# Computed elastic constant C12 and longitudinal speed of sound of selected crystals of space group R-3m

This table contains 15 crystals of space group R-3m together with their elastic constant C12 and longitudinal speed of sound, each calculated with PET-OMat-S as implemented in UPET.

<table>
<tr><th>crystal</th><th>C12 (GPa)</th><th>longitudinal speed of sound (km/s)</th></tr>
<tr><td>Mn4GeTe5</td><td>24</td><td>3.52</td></tr>
<tr><td>ScTlS2</td><td>28</td><td>4.03</td></tr>
<tr><td>PbSnS2</td><td>30</td><td>3.79</td></tr>
<tr><td>HgSnSe2</td><td>43</td><td>2.76</td></tr>
<tr><td>NiAuS2</td><td>49</td><td>4.04</td></tr>
<tr><td>CoNiTe2</td><td>60</td><td>3.64</td></tr>
<tr><td>CuSbS2</td><td>68</td><td>3.94</td></tr>
<tr><td>FeCoNi2</td><td>124</td><td>5.72</td></tr>
<tr><td>Cu4Ru</td><td>129</td><td>5.12</td></tr>
<tr><td>ZrTi2WC4</td><td>140</td><td>7.92</td></tr>
<tr><td>HfTi2V2N5</td><td>146</td><td>7.57</td></tr>
<tr><td>HfVO4</td><td>157</td><td>7.04</td></tr>
<tr><td>Ti3NbN4</td><td>167</td><td>8.66</td></tr>
<tr><td>Nb2W3Mo3</td><td>178</td><td>5.44</td></tr>
<tr><td>Ta4NbC5</td><td>181</td><td>6.49</td></tr>
</table>

With some exceptions, the crystals with a higher longitudinal speed of sound are also those with a higher elastic constant C12. One deviation concerns ZrTi2WC4 and Nb2W3Mo3: with 7.92 km/s against 5.44 km/s, ZrTi2WC4 has the higher longitudinal speed of sound, yet its elastic constant C12, 140 GPa, is lower than the 178 GPa of Nb2W3Mo3.